### Sommerfeld coefficient and quasiparticle mass enhancement of crystals that contain arsenic: calculated values

This table contains 13 crystals that contain arsenic. Their Sommerfeld coefficient and quasiparticle mass enhancement were computed in w2dynamics with PBEsol+DMFT. The structures used here had been relaxed beforehand with r2SCAN. DMFT describes the paramagnet at 600 K.

```
crystal             Sommerfeld coefficient γ (mJ/(K²·mol of atoms))  mass enhancement
SrTiNiAs2 (I-4m2)                                             0.237              1.32
GaNi5As (P4/mmm)                                              0.502              1.37
BaRu2As2 (I4/mmm)                                             0.927              1.12
MoAs (WC type)                                                1.190              1.11
Mo3AsP2 (P-62c)                                               1.215              1.10
Sr2NiCuAs2 (P-6m2)                                            1.394              1.55
Ni5SiAs (P4/mmm)                                              1.762              1.33
CuAsN2 (C2)                                                   1.982              1.00
CaFeAsF (P4/nmm)                                              2.308              1.79
Ti3AsO2 (P-3m1)                                               3.185              1.37
NiAsO4 (I4_1md)                                               4.413              3.37
Fe3As (P6_3/mmc)                                             36.551              4.97
Fe3As (Cu3Au type)                                           44.267              5.34
```

Where the Sommerfeld coefficient is larger, the quasiparticle mass enhancement is mostly larger too. An exception is found in CuAsN2 and GaNi5As: the Sommerfeld coefficient of CuAsN2 is larger (1.982 mJ/(K²·mol of atoms) against 0.502 mJ/(K²·mol of atoms)), yet its quasiparticle mass enhancement is smaller (1.00 against 1.37). A deviation of the same kind is observed for Mo3AsP2 relative to SrTiNiAs2. The Sommerfeld coefficient of Mo3AsP2 is larger, at 1.215 mJ/(K²·mol of atoms) against 0.237 mJ/(K²·mol of atoms), but a smaller quasiparticle mass enhancement is obtained for it (1.10 against 1.32). A mean quasiparticle mass enhancement of 4.03 is found for the 3 crystals that contain iron, compared with 1.46 for the rest.